Listed below are 9 point defects in crystals that contain oxygen with their gap between filled and empty levels, maximum atomic spin moment, maximum shift of a host atom and outward shift of the neighbours. These are calculated values, obtained with WC in SIESTA 5.4.2.

```
crystal     crystal structure                                               defect  gap between filled and empty levels (eV)  max. spin moment of an atom (μB)  max. shift of a host atom (Å)  mean outward shift of neighbours (Å)
Ti3PbO8                  Cmmm           Ti vacancy (site 1 of 2), cell of 23 atoms                                     0.000                             0.601                            0.4                                  0.22
LaNbO4                 I4_1/a                         La vacancy, cell of 23 atoms                                     0.000                             0.628                            0.4                                  0.20
Mg3Zn2CdO6               P3m1           Mg vacancy (site 2 of 3), cell of 35 atoms                                     0.000                             0.444                            0.3                                  0.19
InGaZnO4                  R3m                         Ga vacancy, cell of 27 atoms                                     0.000                             0.540                            0.4                                  0.14
Hf3GeO8                 P-43m                         Hf vacancy, cell of 23 atoms                                     0.000                             0.586                            0.2                                  0.13
MgZn2O3                  C2/m           Zn vacancy (site 2 of 2), cell of 23 atoms                                     0.000                             0.203                            0.1                                  0.12
TiSiO4                   Pnc2                         Ti vacancy, cell of 23 atoms                                     0.000                             0.662                            0.2                                  0.07
Zn2SiO4                 I-42d                         Zn vacancy, cell of 27 atoms                                     0.000                             0.262                            0.1                                  0.05
NiAs2O4              P4_2/mbc  O vacancy (next to 2 As and 1 Ni), cell of 27 atoms                                     0.065                             1.576                            0.6                                 -0.35
```

There is a general tendency for the maximum atomic spin moment to be larger where the maximum shift of a host atom is larger. This does not hold for the Ga vacancy in InGaZnO4 and the Ti vacancy in TiSiO4. The maximum shift of a host atom of the Ga vacancy in InGaZnO4 is larger, at 0.4 Å against 0.2 Å, but its maximum atomic spin moment is smaller, at 0.540 μB against 0.662 μB. The largest maximum atomic spin moment belongs to the O vacancy in NiAs2O4 (1.576 μB), and the smallest maximum atomic spin moment to the Zn vacancy in MgZn2O3 (0.203 μB).